For 8 crystals of three elements, the Poisson's ratio, shear modulus and density were computed at the PBE level in the unnamed plane-wave code and are listed here.

| crystal | structure | Poisson's ratio | shear modulus (GPa) | density (g/cm³) |
|---|---|---|---|---|
| Al2PN | P-4m2 | 0.275 | 62.7 | 2.72 |
| TiNiGe | half-Heusler | 0.260 | 83.1 | 6.55 |
| RbGaF4 | I-4m2 | 0.318 | 6.3 | 3.33 |
| CuAgSn | I4/mmm | 0.407 | 13.7 | 8.44 |
| Li6BiAs | P4/mmm | 0.187 | 26.0 | 4.05 |
| BaEu3O4 | Pm-3m | 0.248 | 52.3 | 7.71 |
| YAlIn2 | P4/mmm | 0.273 | 31.4 | 6.17 |
| ScGaN2 | P3m1 | 0.323 | 58.9 | 4.50 |

We found no clear connection between the density and the Poisson's ratio of these crystals. At the top of the range for density was CuAgSn with 8.44 g/cm³. At the bottom was Al2PN with 2.72 g/cm³.

As a rule, PBE volumes are slightly larger than measured ones, and the densities correspondingly slightly too low.